# Calculated minimum direct gaps for crystals of space group C2/m

GPAW calculations at the r2SCAN+D3(BJ) level provide the minimum direct gaps listed here for 14 crystals of space group C2/m. The mean atomic mass is not a calculated result but follows from the formula.

```
crystal    minimum direct gap (eV)  mean atomic mass (u)
MgCdH4O4                      3.65                  20.5
InBr3                         3.16                  88.6
NbS2Cl2                       1.67                  45.6
Sb2S2O                        1.49                  64.7
ZrHf4S10                      1.30                  75.1
NbSeSBr2                      1.23                  72.7
ZrHfS4                        1.22                  66.3
In4Se3S                       0.96                  91.0
ZrHf3Se8                      0.93                 104.9
As2Se3                        0.83                  77.4
ZrHfSe4                       0.69                  97.6
As2Te3                        0.65                 106.5
HfPtSe4                       0.65                 114.9
Sb6Te7Se2                     0.34                 118.8
```

The table shows a tendency for a higher mean atomic mass to go along with a smaller minimum direct gap. Against the tendency, InBr3 has a higher mean atomic mass than ZrHfS4 (88.6 u against 66.3 u) and still a minimum direct gap that is larger, 3.16 eV against 1.22 eV. A further exception is In4Se3S: its mean atomic mass of 91.0 u is higher than the 77.4 u of As2Se3, yet its minimum direct gap, 0.96 eV, is larger than that of As2Se3 (0.83 eV).